The table below covers 7 single layers that contain selenium and gives the net spin moment per atom and density of states near the Fermi level of each. PBEsol calculations in GPAW supply every value.

```
crystal    net moment per atom (μB)  DOS within 0.2 eV of the Fermi level (states/eV per atom)
ZrTaMoSe6                       0.0                                                       0.57
VSnSe2S2                        0.1                                                       0.38
VAlTe2Se2                       0.1                                                       0.45
VPtTe2Se2                       0.1                                                       0.56
VSeS                            0.3                                                       0.49
CrSe2                           0.7                                                       0.84
Cr3Se4                          1.4                                                       0.47
```

At 1.4 μB, the net spin moment per atom of Cr3Se4 is the largest in the table. ZrTaMoSe6 sits at the other end with 0.0 μB. The net spin moment per atom varies without any clear dependence on the density of states near the Fermi level. The mean net spin moment per atom is 0.1 μB among the 4 crystals that contain vanadium and 0.7 μB among the others.